We report the work function and density of states near the Fermi level of 6 sheets that contain molybdenum, calculated at the MS2 level with GPAW. Structural relaxation was carried out beforehand at the PBE level.

| crystal | work function (eV) | DOS within 0.2 eV of the Fermi level (states/eV per atom) |
|---|---|---|
| ReMoSe2S2 | 4.45 | 0.500 |
| ReMoSe4 | 4.46 | 0.460 |
| ReMoS4 | 4.62 | 0.540 |
| TaMoTe4 | 5.12 | 0.670 |
| NbMoTe4 | 5.15 | 0.665 |
| TaMoSe4 | 5.59 | 0.550 |

The density of states near the Fermi level is highest for TaMoTe4, at 0.670 states/eV per atom, and lowest for ReMoSe4, at 0.460 states/eV per atom. On the whole, the data show a positive tendency, with a higher density of states near the Fermi level mostly found alongside a larger work function. TaMoSe4 and TaMoTe4 run counter to this tendency. The work function of TaMoSe4 (5.59 eV) exceeds that of TaMoTe4 (5.12 eV), whereas the density of states near the Fermi level of TaMoSe4 (0.550 states/eV per atom) is lower than that of TaMoTe4 (0.670 states/eV per atom). Among the 3 crystals that contain rhenium, the mean density of states near the Fermi level is 0.500 states/eV per atom. The remaining crystals have a mean of 0.628 states/eV per atom.